### Calculated surface energy and band gap of films that contain magnesium

This section reports calculated surface energy and band gap for 10 films that contain magnesium. All values were obtained with PBEsol as implemented in GPAW 26.7.0.

| crystal | crystal structure | film | surface energy (J/m²) | band gap (eV) |
|---|---|---|---|---|
| MgAgN(010) | Pnma | 3.6 Å | 1.0 | 0.0 |
| Mg2Si(110) | antifluorite | 6.7 Å | 0.9 | 0.0 |
| SrMg2Bi2(11-20) | P-3m1 | 9.6 Å | 0.6 | 0.7 |
| MgSn2O5(001) | Cmcm | 15.3 Å | 1.8 | 1.0 |
| MgSiAs2(11-20) | P3m1 | 4.0 Å | 0.3 | 1.3 |
| MgPbO2(100) | P4/nmm | 4.0 Å | 0.7 | 1.9 |
| MgO(110) | rock salt | 7.4 Å | 2.4 | 2.0 |
| MgZn2SeS2(11-20) | P3m1 | 5.9 Å | 0.5 | 2.5 |
| Mg3Se2S(11-20) | P3m1 | 8.3 Å | 0.5 | 2.9 |
| MgTa2O6(100) | P4_2/mnm | 9.5 Å | 1.2 | 3.3 |

For the crystals listed, the surface energy gives no reliable indication of the band gap. At the two ends of the range in surface energy are MgSiAs2(11-20), with 0.3 J/m², and MgO(110), with 2.4 J/m².